## Minimum direct gap and electron affinity of films that contain gallium

The table below lists the minimum direct gap and electron affinity of 17 films that contain gallium, all calculated with PBEsol in Quantum ESPRESSO.

| crystal | crystal structure | film | minimum direct gap (eV) | electron affinity (eV) |
|---|---|---|---|---|
| ScGaO3(100) | C2/m | 18.8 Å | 3.5 | 2.98 |
| Ga2O3(0001) | – | 9 Å, Ga at the surface | 3.0 | 4.04 |
| Al5GaN6(10-10) | – | 9 Å, Al at the surface | 2.8 | 3.08 |
| LiGaS2(11-20) | – | 8 Å, S at the surface | 2.1 | 4.00 |
| AlGa2P3(100) | I-4m2 | 3.9 Å | 2.0 | 3.76 |
| GaBN2(11-20) | P3m1 | 5.7 Å | 2.0 | 3.27 |
| Ga3As2P(100) | Imm2 | 3.9 Å | 1.8 | 3.74 |
| YGa3O6(0001) | – | 9 Å, Y at the surface | 1.6 | 1.06 |
| GaInSbP(11-20) | R3m | 4.2 Å | 1.6 | 3.74 |
| GaBSbN(11-20) | P3m1 | 3.4 Å | 1.5 | 3.31 |
| AlGa3As2P2(11-20) | R3m | 9.8 Å | 1.2 | 4.47 |
| Ga2InAs2P(100) | Imm2 | 8.1 Å | 1.2 | 4.02 |
| Sc3Ga2N5(001) | C2/m | 19.7 Å | 1.1 | 4.22 |
| GaP(110) | zinc blende | 5.8 Å | 0.8 | 5.09 |
| GaInP2(11-20) | R3m | 6.0 Å | 0.7 | 4.86 |
| GaSb(10-10) | – | 8 Å, Sb at the surface | 0.6 | 4.08 |
| Al2Ga2In2Sb3As3(100) | – | 8 Å, Sb at the surface | 0.4 | 4.04 |

The largest minimum direct gap in the table belongs to ScGaO3(100), at 3.5 eV, and the smallest to Al2Ga2In2Sb3As3(100), at 0.4 eV. As a rule, though not a strict one, the crystals with a larger electron affinity are those with a smaller minimum direct gap.

Ga2O3(0001) does not fit this tendency: its electron affinity is larger than that of YGa3O6(0001) (4.04 eV against 1.06 eV), yet its minimum direct gap is larger (3.0 eV against 1.6 eV). By electron affinity alone, LiGaS2(11-20) (4.00 eV) and Al2Ga2In2Sb3As3(100) (4.04 eV) are hard to tell apart. Their minimum direct gaps, 2.1 eV and 0.4 eV, are clearly different. Among the crystals, 3 contain oxygen. Their mean minimum direct gap is 2.7 eV, whereas that of the others is 1.4 eV.